**Films that contain bromine: minimum direct gap, electron affinity and ionisation energy**

The 7 films that contain bromine in the table are listed with their minimum direct gap, electron affinity and ionisation energy. These were obtained from calculations with LDA in CP2K. Before these calculations, the structures were relaxed with r2SCAN.

```
crystal	crystal structure	film	minimum direct gap (eV)	electron affinity (eV)	ionisation energy (eV)
RbKIBr(110)	P4/mmm	10.4 Å	3.865	2.1	5.968
AgBr(110)	rock salt	14.0 Å	0.543	5.3	5.761
Na3BrCl2(110)	I4/mmm	5.7 Å	4.655	2.4	6.984
CsCaBr3(10-10)	P6_3/mmc	6.7 Å	4.296	2.1	6.397
Cs2MgCdBr6(10-10)	P-3m1	6.6 Å	3.369	2.6	6.011
MgInBr3(001)	Pnma	15.1 Å	2.333	4.1	6.089
CdBiS2Br(010)	C2/m	6.0 Å	0.836	4.9	5.758
```

A larger minimum direct gap generally goes with a smaller electron affinity. Compare Na3BrCl2(110) with RbKIBr(110): the minimum direct gap is 4.655 eV and 3.865 eV, so Na3BrCl2(110) has the larger minimum direct gap. The electron affinity of Na3BrCl2(110) (2.4 eV) is nevertheless larger than that of RbKIBr(110) (2.1 eV).